# Point defects in crystals that contain oxygen: gap between filled and empty levels and maximum shift of a host atom

The table lists 13 point defects in crystals that contain oxygen with their gap between filled and empty levels and maximum shift of a host atom. All values come from r2SCAN calculations run in VASP.

| crystal | crystal structure | defect | gap between filled and empty levels (eV) | max. shift of a host atom (Å) |
|---|---|---|---|---|
| Ba2ScTaO6 | P4/mmm | Ta interstitial, cell of 31 atoms | 0.000 | 2.88 |
| Rh2O3 | R-3c | O interstitial, cell of 41 atoms | 0.945 | 0.73 |
| CuAgPO4 | P2_1/c | Cu vacancy, cell of 27 atoms | 0.081 | 0.62 |
| K2MoO4 | spinel | Mo vacancy, cell of 27 atoms | 2.386 | 0.48 |
| Hf2N2O | I4/mmm | N interstitial, cell of 26 atoms | 1.222 | 0.45 |
| Li2SiO3 | Cmc2_1 | Li-on-Si antisite, cell of 36 atoms | 0.653 | 0.40 |
| Sc2AlInO6 | R3 | H interstitial, cell of 41 atoms | 0.000 | 0.29 |
| Li3BiO4 | P2/c | Li vacancy (site 2 of 3), cell of 31 atoms | 0.000 | 0.26 |
| Hf2GeSnO8 | Cmmm | H interstitial, cell of 25 atoms | 0.000 | 0.24 |
| Al2GaInO6 | R3 | In-on-Al antisite (site 2 of 2), cell of 40 atoms | 3.806 | 0.23 |
| TiVO3 | R3c | Ti vacancy, cell of 39 atoms | 0.220 | 0.22 |
| LuNbO4 | P2/c | Nb vacancy, cell of 23 atoms | 0.092 | 0.20 |
| PtO2 | Pnnm | H interstitial, cell of 25 atoms | 0.000 | 0.10 |

Sorting by gap between filled and empty levels does not sort the maximum shift of a host atom. The two look unrelated in this set of crystals.